**Density of states near the Fermi level, mean nearest-neighbour distance and surface energy across films that contain oxygen**

For 8 films that contain oxygen, we calculated the density of states near the Fermi level, mean nearest-neighbour distance and surface energy. The calculations used PBEsol and were carried out in the unnamed code.

| crystal | crystal structure | film | DOS within 0.2 eV of the Fermi level (states/eV per atom) | mean nearest-neighbour distance (Å) | surface energy (J/m²) |
|---|---|---|---|---|---|
| PaSO(110) | half-Heusler | 6.3 Å | 2.52 | 2.398 | 0.374 |
| Y2BiO2(101) | I4/mmm | 7.4 Å | 0.23 | 2.365 | 1.007 |
| VWO4(100) | Cmmm | 9.9 Å | 0.44 | 1.879 | 1.281 |
| Zr3O2(10-11) | R-3c | 11.5 Å | 0.54 | 2.184 | 1.871 |
| Ti6NO(10-10) | P-31c | 8.9 Å | 0.86 | 2.026 | 2.163 |
| Hf2CO(10-10) | R-3m | 3.7 Å | 0.64 | 2.092 | 2.616 |
| Ti6NO2(11-20) | P-31m | 10.2 Å | 1.09 | 2.027 | 2.803 |
| ZrHfCO(11-20) | R3m | 4.9 Å | 0.56 | 2.203 | 2.851 |

The density of states near the Fermi level is highest for PaSO(110) (2.52 states/eV per atom) and lowest for Y2BiO2(101) (0.23 states/eV per atom). Knowing the surface energy of a crystal here says little about its density of states near the Fermi level.